For 8 crystals of two elements, the density and volume per atom were calculated with PET-OMat-S, using UPET 0.3.1, and are collected in the table that follows. The column of mean atomic masses is derived from the formulas and not from the calculations.

| crystal | density (g/cm³) | mean atomic mass (u) | volume per atom (Å³) |
|---|---|---|---|
| GeSn (R3m) | 5.2 | 96 | 30.314 |
| Ag3Au (P6_3/mmc) | 12.1 | 130 | 17.864 |
| NbSe (Pm-3m) | 6.6 | 86 | 21.694 |
| Ge4Sn (C2/m) | 5.2 | 82 | 26.332 |
| PtIr3 (Cu3Au type) | 21.7 | 193 | 14.763 |
| MnPd (P-3m1) | 10.3 | 81 | 13.047 |
| ZrTi (P-6m2) | 5.7 | 70 | 20.400 |
| Na3As (Fm-3m) | 2.6 | 36 | 23.179 |

A larger volume per atom is generally accompanied by a lower density in this table. One exception is GeSn. Its volume per atom of 30.314 Å³ exceeds the 23.179 Å³ of Na3As, while its density, at 5.2 g/cm³, is higher than that of Na3As, at 2.6 g/cm³.

The higher density of GeSn compared with Na3As, despite its larger volume per atom, is explained entirely by the masses of the atoms. For GeSn the mean atomic mass is 96 u, and for Na3As it is 36 u. The volume per atom ranges from 13.047 Å³ for MnPd to 30.314 Å³ for GeSn.